# Density, density of states near the Fermi level, formation energy and volume per atom of crystals that contain nickel

VASP 6.6.1 calculations at the PBE level were carried out for 8 crystals that contain nickel, and the resulting density, density of states near the Fermi level, formation energy and volume per atom are tabulated below.

| crystal | density (g/cm³) | DOS within 0.2 eV of the Fermi level (states/eV per atom) | formation energy (eV/atom) | volume per atom (Å³) |
|---|---|---|---|---|
| LaAl3Ni (I4mm) | 4.8 | 0.553 | -0.5618 | 19.43 |
| LaNiSi2 (Cmcm) | 5.8 | 0.446 | -0.8182 | 18.11 |
| FeNiO2 (P4/mmm) | 6.2 | 1.002 | -0.7020 | 9.77 |
| NdCoNi2B4 (Pm) | 7.1 | 0.786 | -0.2294 | 10.57 |
| MnFe2Ni3 (P2/m) | 8.2 | 0.728 | -0.0336 | 11.62 |
| Zn3Ni3Sn2 (Pmm2) | 8.4 | 0.447 | -0.0451 | 15.14 |
| Mn3Ni3Ge2 (R-3m) | 8.5 | 0.897 | -0.1093 | 11.83 |
| CoNiSn2 (P4/mmm) | 9.2 | 0.741 | 0.0877 | 16.01 |

The highest density of states near the Fermi level in the table is found for FeNiO2 (1.002 states/eV per atom), the lowest for LaNiSi2 (0.446 states/eV per atom). Crystals with a larger volume per atom tend to have a lower density of states near the Fermi level. This tendency is not followed by LaAl3Ni and LaNiSi2. Although LaAl3Ni has the larger volume per atom (19.43 Å³ against 18.11 Å³), its density of states near the Fermi level is higher (0.553 states/eV per atom against 0.446 states/eV per atom).